Calculated band gaps of crystals of space group P1 that contain oxygen

For 13 crystals of space group P1 that contain oxygen we collect here the band gaps, obtained from calculations with PBE+D3(BJ) in VASP. Only the mean atomic mass is not a calculated quantity here. It is determined by the chemical formula.

```
crystal       mean atomic mass (u)  band gap (eV)
H18SO8                        6.60           3.58
H14C4N10Cl2O                  9.33           4.13
H23C2NO10                     6.14           4.70
H21ClO10                      6.77           4.47
MgH16Cl2O8                    8.86           3.78
H8SO6                         9.07           3.01
H16CO7                        5.84           4.52
H3OF                          7.60           5.36
H4C6NClO2                    11.25           3.11
H22CO11                       6.18           2.78
H4CO                          5.34           4.59
Ba7Ti8O24                    44.31           0.00
TiO2                         26.62           1.30
```

Of the crystals in the table, H3OF has the largest band gap, at 5.36 eV, and Ba7Ti8O24 the smallest, at 0.00 eV. On the whole, the mean atomic mass is lower in crystals whose band gap is larger, although not in every case. One exception is H14C4N10Cl2O: its band gap of 4.13 eV is larger than that of H22CO11 (2.78 eV), but its mean atomic mass, 9.33 u, is higher than the 6.18 u of H22CO11.